Below are the effective electron mass, band gap and density of 12 crystals of three elements. They were calculated with VASP 6.6.1, using PBE.

```
crystal	electron mass (mₑ)	band gap (eV)	density (g/cm³)
Zr4SeS7 (R3m)	0.29	0.38	3.8
Zn3SO2 (Imm2)	0.13	0.49	4.9
Zn5Te3Se2 (R3m)	0.08	0.49	5.3
NaBS2 (R3m)	0.20	0.58	2.3
Li4AsH (I4_1/a)	0.32	0.96	1.9
Mg6Te5Se (P31m)	0.18	2.25	3.6
AlTlH4 (I-4m2)	0.45	2.37	4.2
K3Cd2Cl7 (I4/mmm)	0.44	2.48	2.7
AlBiO3 (R3c)	0.42	2.87	8.3
RbHO (Cmcm)	0.47	2.88	3.1
HfSi3O8 (Cmmm)	0.71	3.35	5.9
CsNaCl2 (Cmcm)	0.42	4.67	2.9
```

Crystals with a larger effective electron mass mostly had a larger band gap as well. AlTlH4 was an exception when compared with CsNaCl2. Its effective electron mass was larger, 0.45 mₑ against 0.42 mₑ, and yet its band gap was smaller, 2.37 eV against 4.67 eV. The calculated effective electron mass was largest for HfSi3O8 (0.71 mₑ) and smallest for Zn5Te3Se2 (0.08 mₑ). Of the entries, 3 contain selenium. Their mean effective electron mass was 0.18 mₑ, compared with 0.40 mₑ for the others.